Computed density and volume per atom for a set of crystals of space group Pm-3m

For 13 crystals of space group Pm-3m, the density and volume per atom were computed with LDA using VASP 6.6.1, and the results are collected in the following table. Mean atomic masses were derived from the formulas and are not outputs of the calculations.

```
crystal   density (g/cm³)  volume per atom (Å³)  mean atomic mass (u)
AlH4                 1.38                   7.5                   6.2
Li3HSe               2.96                  11.3                  20.2
Rh                  11.17                  15.3                 102.9
Si                   2.98                  15.6                  28.1
W                   17.39                  17.6                 183.8
Na3BrO               3.11                  17.6                  33.0
Li3SCl               1.63                  18.0                  17.7
Na3TeH               3.34                  19.6                  39.5
Li3SeCl              2.20                  20.4                  27.0
Lu3PbC              12.10                  20.4                 148.8
Li3TeCl              2.37                  25.7                  36.8
Sn4TeSe3             6.51                  26.8                 104.9
Y                    4.78                  30.9                  88.9
```

The lowest density was calculated for AlH4, 1.38 g/cm³, whereas W reaches the highest density in the set, 17.39 g/cm³. The mean atomic masses roughly follow the densities, with the higher mean atomic masses found mostly among the crystals of higher density.

This does not hold for Si compared with Li3TeCl. With a higher density, 2.98 g/cm³ versus 2.37 g/cm³, Si nonetheless has a lower mean atomic mass, 28.1 u versus 36.8 u. Although the atoms of Li3TeCl are heavier, it is the less dense of the two, because they take up more room: 25.7 Å³ per atom against 15.6 Å³ for Si. In Li3SCl 1.63 g/cm³, Li3SeCl 2.20 g/cm³, Li3TeCl 2.37 g/cm³, where one element is exchanged for successive members of the same group, the density grows from each compound to the next. A mean density of 2.29 g/cm³ is obtained for the 4 crystals that contain lithium, compared with 6.97 g/cm³ for the others.